**Table of formation energy, band gap and density for crystals that contain zinc**

For 14 crystals that contain zinc, the table gives formation energy, band gap and density as calculated with r2SCAN in VASP. Mean atomic masses are taken from the formulas, not from the calculations.

| crystal | formation energy (eV/atom) | mean atomic mass (u) | band gap (eV) | density (g/cm³) |
|---|---|---|---|---|
| Zn2SnO3 (I4/mmm) | −1.084 | 49.6 | 0.000 | 6.683 |
| Zn2CdPb (F-43m) | 0.290 | 112.6 | 0.000 | 8.627 |
| Zn5Se2S3 (Cm) | −0.921 | 58.1 | 2.260 | 4.646 |
| Sr2ZnMoO6 (I4/m) | −2.635 | 43.3 | 2.519 | 5.767 |
| NbZn3 (Cu3Au type) | −0.202 | 72.3 | 0.000 | 8.026 |
| ZnS (NiAs type) | −0.643 | 48.7 | 0.823 | 4.930 |
| ZnCdHg2Te4 (I-42m) | −0.373 | 136.2 | 0.369 | 6.739 |
| ZnP2C (I-42d) | 0.422 | 34.8 | 0.968 | 2.414 |
| MgZn3Cl8 (P1) | −1.532 | 42.0 | 4.978 | 2.688 |
| ZnSnTe2 (P-3m1) | −0.230 | 109.8 | 0.000 | 6.607 |
| Li6MgZn (P4/mmm) | −0.051 | 16.4 | 0.000 | 1.520 |
| ZnGaInTe4 (I-4) | −0.483 | 108.6 | 1.401 | 5.567 |
| Ba2ZnGeO5 (Pmm2) | −2.212 | 54.7 | 0.000 | 5.828 |
| MgZnSiGeO6 (Cc) | −2.438 | 28.6 | 3.808 | 4.335 |

Zn2CdPb has the highest density, 8.627 g/cm³, and Li6MgZn the lowest, 1.520 g/cm³. Mean atomic mass and density tend to rise together, with a higher mean atomic mass mostly paired with a higher density. Compare ZnGaInTe4 with Zn2SnO3: mean atomic mass 108.6 u against 49.6 u, density 5.567 g/cm³ against 6.683 g/cm³. The mean atomic mass of ZnGaInTe4 is higher, and still its density is lower. ZnGaInTe4 has heavier atoms than Zn2SnO3 and is still less dense. Each atom of ZnGaInTe4 occupies 32.4 Å³, each atom of Zn2SnO3 only 12.3 Å³, and this difference in volume decides the density. The 3 crystals that contain magnesium have a mean density of 2.848 g/cm³, the others one of 5.985 g/cm³.